Calculated volume per atom and density of crystals of space group P3m1

Calculations with rev-vdW-DF2 in VASP have given us the volume per atom and density of 9 crystals of space group P3m1, which are set out in the table below. The column for mean atomic mass is derived from the formulas alone and required no calculation.

| crystal | mean atomic mass (u) | volume per atom (Å³) | density (g/cm³) |
|---|---|---|---|
| TaMoTe2Se2 | 115.01 | 23.744 | 8.043 |
| ReMoTe2SeS | 108.07 | 21.734 | 8.256 |
| W3MoTe4S4 | 107.18 | 21.374 | 8.327 |
| GaIn7TeSe7 | 97.12 | 29.913 | 5.391 |
| GaInGe2Se5 | 80.52 | 23.297 | 5.739 |
| BSb | 66.28 | 18.270 | 6.025 |
| Si6Ge3Pb2C5 | 53.80 | 15.924 | 5.610 |
| Al3B3SbN5 | 25.43 | 13.390 | 3.154 |
| Al3B2AsN6 | 21.79 | 9.513 | 3.804 |

There is a general tendency for the mean atomic mass to be higher where the volume per atom is larger, even if not every crystal follows it. This tendency does not hold everywhere. GaIn7TeSe7 has a larger volume per atom than ReMoTe2SeS (29.913 Å³ against 21.734 Å³), yet its mean atomic mass of 97.12 u is lower than the 108.07 u of ReMoTe2SeS. For the rest of the table the mean volume per atom is 15.694 Å³, whereas for the 4 crystals that contain selenium it is 24.672 Å³. Of all the entries, GaIn7TeSe7 shows the largest volume per atom, namely 29.913 Å³, and Al3B2AsN6 the smallest, namely 9.513 Å³.